# Computed minimum direct gaps in crystals of space group Pmn2_1

For 13 crystals of space group Pmn2_1 I calculated the minimum direct gaps with r2SCAN, using VASP, and the following table sets out the results. For the structures I relied on a prior relaxation with PBEsol, a separate method from the one behind these numbers. I have included the mean atomic mass, but it was not calculated in the same sense as the other columns. It comes from the formula alone.

\begin{tabular}{lrr}
\hline
crystal & mean atomic mass (u) & minimum direct gap (eV) \\
\hline
FeTeS & 71.83 & 0.82 \\
CdSO4 & 34.74 & 4.28 \\
Sn2SeS & 87.11 & 1.01 \\
SiGeO4 & 27.45 & 3.68 \\
TiGeO4 & 30.75 & 2.07 \\
KAsF4 & 31.67 & 5.40 \\
CdPbSe2 & 119.39 & 1.33 \\
AgAsF4 & 43.13 & 2.65 \\
MgZnO2 & 30.42 & 2.37 \\
In2PBr & 85.13 & 1.52 \\
Li3PO4 & 14.47 & 6.85 \\
AgBiF4 & 65.47 & 2.58 \\
TiSiO4 & 23.32 & 2.08 \\
\hline
\end{tabular}

Of the crystals in the table, Li3PO4 has the largest minimum direct gap (6.85 eV) and FeTeS the smallest (0.82 eV). Where the mean atomic mass is higher, the minimum direct gap is mostly smaller. Compare CdSO4 and TiSiO4. The mean atomic mass is 34.74 u for CdSO4 and 23.32 u for TiSiO4, the minimum direct gap 4.28 eV and 2.08 eV. Here the crystal with the higher mean atomic mass has the larger minimum direct gap, contrary to the trend.